The rows hold 8 crystals that contain aluminium. Their transverse speed of sound, mean nearest-neighbour distance and Young's modulus are calculated values, obtained with SevenNet-0 in SevenNet 0.13.0.

```
crystal               transverse speed of sound (km/s)  mean nearest-neighbour distance (Å)  Young's modulus (GPa)
LuScAl2Se6 (P2_1/c)                              2.070                               2.5352                  59.46
AlGa3S6 (Cm)                                     2.647                               2.3253                  67.54
AlIn2Cu3O6 (C2/m)                                2.507                               1.9177                 100.61
AlNi12Si2Ge (I4/mmm)                             2.543                               2.4583                 143.66
TiNbAlC (P-6m2)                                  3.292                               2.3356                 149.54
ScAl2RuO6 (R3)                                   3.780                               1.9284                 187.35
NbAlPb2O6 (P4/mmm)                               3.236                               2.1081                 221.50
ScAl2InO6 (R3)                                   4.165                               1.9375                 222.01
```

Sort the rows by transverse speed of sound, and the Young's modulus mostly rises along with it. Compare AlGa3S6 with AlIn2Cu3O6. The transverse speed of sound is 2.647 km/s for AlGa3S6 and 2.507 km/s for AlIn2Cu3O6. The Young's modulus is 67.54 GPa and 100.61 GPa. So AlGa3S6 has the higher transverse speed of sound and yet the lower Young's modulus. The Young's modulus of ScAl2InO6 is the highest here, at 222.01 GPa. That of LuScAl2Se6 is the lowest, at 59.46 GPa.